## Ionisation energy, band gap and electron affinity in films that contain yttrium

The following table contains calculated ionisation energy, band gap and electron affinity for 10 films that contain yttrium. The calculations used r2SCAN as implemented in VASP.

\begin{tabular}{lrrrrr}
\hline
crystal & crystal structure & film & ionisation energy (eV) & band gap (eV) & electron affinity (eV) \\
\hline
YAl2N3(100) & P2\_1/m & 11.1 Å & 2.82 & 0.2 & 2.570 \\
YScInN3(100) & C2/m & 14.7 Å & 3.18 & 0.9 & 2.313 \\
Y2GaInN4(11-20) & R-3m & 8.4 Å & 3.87 & 1.1 & 2.741 \\
YGaIn2N4(010) & Cm & 7.1 Å & 4.61 & 1.2 & 3.393 \\
YH2Cl(11-20) & P6/mmm & 15.2 Å & 4.78 & 1.4 & 3.388 \\
LaLuY2O6(010) & Cm & 5.5 Å & 4.10 & 2.8 & 1.264 \\
Cs2YAgF6(110) & Fm-3m & 13.3 Å & 5.93 & 3.1 & 2.866 \\
LaY3O6(11-20) & P3m1 & 7.4 Å & 4.40 & 3.3 & 1.118 \\
PaYO4(110) & I4\_1/amd & 3.8 Å & 5.58 & 3.4 & 2.164 \\
YPO4(110) & I4\_1/amd & 4.9 Å & 7.66 & 5.1 & 2.590 \\
\hline
\end{tabular}

YPO4(110) has the highest ionisation energy in the table, 7.66 eV. The lowest value, 2.82 eV, belongs to YAl2N3(100). Where the band gap is larger, the ionisation energy is mostly higher too. Although LaLuY2O6(010) has a larger band gap than YGaIn2N4(010) (2.8 eV and 1.2 eV), its ionisation energy of 4.10 eV is lower than the 4.61 eV of YGaIn2N4(010). The 4 crystals that contain nitrogen have a mean ionisation energy of 3.62 eV, the others a mean of 5.41 eV.